# Crystals of space group P3m1 that contain sulfur, with calculated Poisson's ratio, elastic constant C44, effective hole mass and longitudinal speed of sound

Listed below are 9 crystals of space group P3m1 that contain sulfur. For each, the Poisson's ratio, elastic constant C44, effective hole mass and longitudinal speed of sound were calculated with PBEsol, using VASP 6.6.1.

```
crystal     Poisson's ratio  C44 (GPa)  hole mass (mₑ)  longitudinal speed of sound (km/s)
Mg2HgS3              0.3683         15            0.37                                 4.5
Mg3CdSeS3            0.3628         15            0.58                                 5.0
BeCd3Se2S2           0.3629         15            0.33                                 4.1
Mg3Zn2CdS6           0.3532         17            0.60                                 5.3
ZnHgS2               0.3488         20            0.17                                 3.9
Be3Cd3SeS5           0.3261         23            0.55                                 5.0
Zn2HgS3              0.3369         23            0.30                                 4.3
Zn3TeSeS             0.3040         24            0.21                                 4.4
ZnSiCS               0.2417         65            0.55                                 7.8
```

The largest value of the Poisson's ratio is 0.3683, for Mg2HgS3. The smallest is 0.2417, for ZnSiCS. In most cases, the crystal with the higher elastic constant C44 has the lower Poisson's ratio. Some pairs break this pattern. Split the table by whether the crystals contain magnesium. The 3 that do have a mean Poisson's ratio of 0.3614. The others average 0.3201.